## Calculated volume per atom and effective electron mass of crystals of space group P-3m1

For 9 crystals of space group P-3m1 I computed volume per atom and effective electron mass at the LDA level in VASP 6.6.1. The table gives the values.

```
crystal	volume per atom (Å³)	electron mass (mₑ)
LaYSc2O6	13.700	0.917
Ca2MgO3	11.683	0.631
LaYAl2O6	12.223	0.407
Si2SeS3	18.375	0.363
Cs2SnF6	17.380	0.623
Mg2SiO4	10.118	0.418
LuYAl2O6	11.109	0.396
YScAl2O6	10.738	0.437
Cs2HfF6	17.513	0.833
```

I find the largest volume per atom for Si2SeS3 (18.375 Å³) and the smallest for Mg2SiO4 (10.118 Å³). Within this set, the effective electron mass does not follow the volume per atom in any recognizable manner. Among the entries, 6 crystals contain oxygen. Their mean volume per atom comes to 11.595 Å³, while the remaining crystals give 17.756 Å³.